Calculations with PBEsol in VASP 6.6.1 supplied the elastic constant C12, Young's modulus and elastic constant C11 for the 10 crystals that contain fluorine listed here. Calculations of this kind cannot show whether all of these crystals can actually be made, and some of them exist only on paper.

```
crystal	structure	C12 (GPa)	Young's modulus (GPa)	C11 (GPa)
K2AlF5	P4/mmm	5	40.27	50.95
Cs2HgF4	I4/mmm	15	29.16	55.19
Cs2CrF6	Fm-3m	15	15.37	23.66
Rb2NaInF6	Fm-3m	22	57.97	79.95
SrAgTeF	P4/nmm	33	60.99	97.85
KSrCO3F	P-6m2	42	59.08	86.94
RbLuF4	R-3m	52	76.31	103.63
SrCa2F6	I4/mmm	67	100.13	129.81
AlSnS2F	P4/mmm	67	148.73	171.99
CdF2	fluorite	73	86.75	182.18
```

Read row by row, the table suggests that the Young's modulus mostly follows the elastic constant C11 upward. The tendency does not hold everywhere. For Cs2HgF4, the elastic constant C11 is 55.19 GPa, above the 50.95 GPa of K2AlF5, but the Young's modulus of Cs2HgF4, 29.16 GPa, is lower than that of K2AlF5, 40.27 GPa.